# A table of computed density, mean nearest-neighbour distance, lattice parameter c and band gap for crystals of space group R-3m that contain chlorine

Computed values of the density, mean nearest-neighbour distance, lattice parameter c and band gap are given for 7 crystals of space group R-3m that contain chlorine. We used optB88-vdW within CP2K 2026.2.

```json
[
  {"crystal": "CdCl2", "density (g/cm³)": 4.02, "mean nearest-neighbour distance (Å)": 2.67, "c (Å)": 17.31, "band gap (eV)": 3.21},
  {"crystal": "Ca2PCl", "density (g/cm³)": 2.39, "mean nearest-neighbour distance (Å)": 2.88, "c (Å)": 20.22, "band gap (eV)": 1.73},
  {"crystal": "Sr2PCl", "density (g/cm³)": 3.34, "mean nearest-neighbour distance (Å)": 3.05, "c (Å)": 21.33, "band gap (eV)": 1.47},
  {"crystal": "Ba2PCl", "density (g/cm³)": 3.96, "mean nearest-neighbour distance (Å)": 3.24, "c (Å)": 22.85, "band gap (eV)": 1.41},
  {"crystal": "ZrCl", "density (g/cm³)": 4.67, "mean nearest-neighbour distance (Å)": 2.64, "c (Å)": 26.48, "band gap (eV)": 0.00},
  {"crystal": "ZrNCl", "density (g/cm³)": 4.49, "mean nearest-neighbour distance (Å)": 2.35, "c (Å)": 27.56, "band gap (eV)": 1.72},
  {"crystal": "HfNCl", "density (g/cm³)": 7.46, "mean nearest-neighbour distance (Å)": 2.32, "c (Å)": 27.59, "band gap (eV)": 2.20}
]
```

Among these crystals, the lattice parameter c is largest for HfNCl (27.59 Å). It is smallest for CdCl2 (17.31 Å). We observe a positive trend between the density and the lattice parameter c. Exceptions may occur. Compare CdCl2 with Sr2PCl. The density is higher for CdCl2 (4.02 g/cm³ against 3.34 g/cm³). The lattice parameter c is smaller for CdCl2 (17.31 Å against 21.33 Å). The lattice parameter c increases monotonically in Ca2PCl 20.22 Å, Sr2PCl 21.33 Å, Ba2PCl 22.85 Å, where one element goes down its group. A similar density does not imply a similar lattice parameter c here. CdCl2 and Ba2PCl have densities of 4.02 g/cm³ and 3.96 g/cm³ but lattice parameters c of 17.31 Å and 22.85 Å.